Below you will find 10 crystals that contain silicon, together with their minimum direct gap and mean nearest-neighbour distance. These numbers were calculated using VASP and TPSS.

| crystal | structure | minimum direct gap (eV) | mean nearest-neighbour distance (Å) |
|---|---|---|---|
| Si3Sn | R3m | 0.428 | 2.4227 |
| Si7Ge | P-43m | 0.438 | 2.3696 |
| Si2Ge | P-3m1 | 1.043 | 2.3898 |
| MgSiSb2 | Pna2_1 | 1.089 | 2.6477 |
| CaSiAs2 | I-42d | 1.385 | 2.5072 |
| SiGe | zinc blende | 1.625 | 2.4211 |
| SiSe2 | C222_1 | 2.103 | 2.3018 |
| Si2GeN4 | R3m | 2.743 | 1.8486 |
| SnSiO4 | Pc | 2.782 | 1.7429 |
| TiSiO4 | Imm2 | 3.869 | 1.6747 |

Broadly speaking, where the minimum direct gap is larger, the mean nearest-neighbour distance is smaller. Not every pair follows this. The mean nearest-neighbour distance of CaSiAs2 (2.5072 Å) is larger than that of Si7Ge (2.3696 Å), even though CaSiAs2 has a larger minimum direct gap, 1.385 eV against 0.438 eV.